For 6 crystals that contain oxygen, the table gives the mean nearest-neighbour distance and band gap, as calculated with PBEsol in VASP 6.6.1.

\begin{tabular}{lrr}
\hline
crystal & mean nearest-neighbour distance (Å) & band gap (eV) \\
\hline
MgZnRh4O8 (F-43m) & 2.01 & 0.8 \\
ScPb2BiO6 (Pmm2) & 2.12 & 0.0 \\
NdFePO (P4/nmm) & 2.22 & 0.0 \\
HfMoAs2O2 (C2/m) & 2.15 & 0.0 \\
Ba3ZrNb2O9 (Cmmm) & 2.21 & 0.0 \\
ZrSnO4 (C2/m) & 2.00 & 3.3 \\
\hline
\end{tabular}

Crystals with a larger mean nearest-neighbour distance mostly have a smaller band gap. NdFePO has the largest mean nearest-neighbour distance in the table, 2.22 Å, and ZrSnO4 the smallest, 2.00 Å.

Band gaps calculated with PBEsol are usually smaller than measured ones.